Here are extinction coefficient at 193 nm, onset of strong absorption and effective electron mass for 10 crystals of three elements. None of these are measured. They were calculated with r2SCAN in VASP. The mean atomic mass is not a calculated result. It follows from the formula.

| crystal | structure | extinction coefficient at 193 nm | onset of absorption above 10 per μm (eV) | mean atomic mass (u) | electron mass (mₑ) |
|---|---|---|---|---|---|
| MgSiO3 | R-3 | 0.0 | 7.9 | 20.08 | 0.4 |
| ZnSiO3 | R3c | 0.2 | 6.2 | 28.29 | 0.3 |
| KCdF3 | cubic perovskite | 0.3 | 6.0 | 41.70 | 0.5 |
| Mg5ZnO6 | P-6m2 | 0.3 | 5.0 | 23.57 | 0.4 |
| SrSnO3 | Imma | 0.3 | 4.0 | 50.87 | 0.3 |
| TlSbF8 | Amm2 | 0.5 | 4.5 | 47.81 | 0.4 |
| SrBi2O6 | P-31m | 0.6 | 2.8 | 66.84 | 0.4 |
| Nb2MoO8 | Cmm2 | 1.2 | 2.9 | 37.25 | 1.5 |
| Al2AsN | Cm | 2.1 | 3.1 | 35.72 | 0.2 |
| MgSiP2 | I-42d | 2.5 | 3.1 | 28.58 | 0.3 |

The onset of strong absorption ranges from 2.8 eV for SrBi2O6 to 7.9 eV for MgSiO3. As a rule, a higher extinction coefficient at 193 nm comes with a lower onset of strong absorption. The rule is not strict. The tendency does not hold for MgSiP2 and SrBi2O6. The extinction coefficient at 193 nm is 2.5 for MgSiP2 and 0.6 for SrBi2O6. The onset of strong absorption is 3.1 eV for MgSiP2 and 2.8 eV for SrBi2O6, so higher for MgSiP2. Split the table in two. The 3 crystals that contain silicon have a mean onset of strong absorption of 5.7 eV. The rest have a mean of 4.0 eV.